# Computed lattice parameter b and lattice parameter a for a set of crystals of space group Ccce

The table holds lattice parameter b and lattice parameter a for 11 crystals of space group Ccce. The values come from PBEsol calculations run in GPAW.

| crystal | b (Å) | a (Å) |
|---|---|---|
| Al4Pt | 11.59 | 5.498 |
| In4Au | 11.76 | 6.415 |
| Ga4Ag | 11.96 | 5.456 |
| PdSn4 | 11.41 | 6.419 |
| ZnGa4 | 11.41 | 5.664 |
| AuSn4 | 11.75 | 6.481 |
| Cd4Pt | 12.24 | 6.108 |
| PtSn4 | 11.41 | 6.421 |
| Ga4Au | 11.68 | 5.532 |
| Al4Co | 10.91 | 5.451 |
| Al4Cu | 10.87 | 5.530 |

Knowing the lattice parameter a of a crystal in this table says little about its lattice parameter b. Lattice parameter b ranges from 10.87 Å for Al4Cu to 12.24 Å for Cd4Pt.